Below are 10 crystals of space group Imm2 with their isotopically pure lattice thermal conductivity at 300 K and estimated Vickers hardness, each calculated with PET-MAD-S 1.6 using UPET.

```
crystal      lattice thermal conductivity at 300 K, single isotopes (W/(m K))  estimated Vickers hardness (GPa)
In5As4P                                                                    22                              3.76
Ga2In3As5                                                                  15                              4.65
In5Sb2As3                                                                  10                              3.43
Al2Ga2InAs5                                                                20                              5.55
Al3P2N                                                                     56                             10.04
Ga2In3P5                                                                   36                              5.68
Ga2In3N5                                                                   59                             10.92
Al5As4P                                                                    51                              6.24
Al2Ga2InP5                                                                 30                              6.66
Ga5As4P                                                                    28                              6.33
```

In this table, Ga2In3N5 has the highest estimated Vickers hardness, at 10.92 GPa, and In5Sb2As3 the lowest, at 3.43 GPa. As a rule, the estimated Vickers hardness is higher where the isotopically pure lattice thermal conductivity at 300 K is higher, with some exceptions. Compare Ga2In3P5 and Ga5As4P. The isotopically pure lattice thermal conductivity at 300 K is higher for Ga2In3P5 (36 W/(m K) against 28 W/(m K)), but the estimated Vickers hardness of Ga2In3P5 is lower (5.68 GPa against 6.33 GPa), contrary to the trend.